I calculated the band gaps of 12 crystals that contain lithium with AM05 in VASP, and the table below lists the results. The structures are not relaxed at this level. I took them from a PBEsol relaxation done beforehand. The mean atomic mass is not a result of the calculations. It follows from the formula.

```
crystal     structure  mean atomic mass (u)  band gap (eV)
LiAlF4          P-43m                  18.3          7.218
Li8HfO6           R-3                  22.0          5.429
LiCrS2           C2/m                  30.8          0.718
Li2WSiO6         P4/m                  32.2          1.675
LiRhO2           R-3m                  35.5          1.357
Li3GaIn           R3m                  41.1          0.000
Li2WSnO6         P4/m                  41.2          2.242
Li2HfWO6         P4/m                  47.2          2.203
Li4GaIn2As       R-3m                  50.3          0.000
Li2Br3           R-3c                  50.7          0.000
LiMgGa2Ge2       P3m1                  52.7          0.000
Li2I3            R-3c                  78.9          0.000
```

Mean band gap: 0.000 eV over the 3 crystals that contain gallium, 2.316 eV over all others. Crystals with a higher mean atomic mass mostly have a smaller band gap, though not in every case. Compare Li2WSnO6 and LiCrS2. The mean atomic mass of Li2WSnO6 is higher (41.2 u against 30.8 u), and still its band gap is larger (2.242 eV against 0.718 eV).